VASP 6.6.1 calculations with PBE+D3(BJ) gave the minimum direct gaps of the 6 crystals that contain oxygen tabulated below. The crystal structures were relaxed beforehand with LDA. The formula, not the calculation, gives the mean atomic mass.

```
crystal    structure  mean atomic mass (u)  minimum direct gap (eV)
KNO3            Pnma                 20.22                      2.9
Na2SO4          Fddd                 20.29                      5.5
Si3GeO8           C2                 23.74                      5.0
MgZnO2         P-4m2                 30.42                      1.8
CaZnO2         P-4m2                 34.36                      2.1
Mg2ZnCdO4       P3m1                 36.30                      1.1
```

- The minimum direct gap mostly falls as the mean atomic mass rises, being smaller in crystals whose mean atomic mass is higher.
- Na2SO4 is an exception: its mean atomic mass is higher than that of KNO3 (20.29 u against 20.22 u), yet its minimum direct gap is larger (5.5 eV against 2.9 eV).
- Similar mean atomic mass does not imply similar minimum direct gap: KNO3 and Na2SO4 have 20.22 u and 20.29 u but 2.9 eV and 5.5 eV.
- The 3 crystals that contain zinc have a mean minimum direct gap of 1.7 eV, the others one of 4.5 eV.
- The minimum direct gap ranges from 1.1 eV for Mg2ZnCdO4 to 5.5 eV for Na2SO4.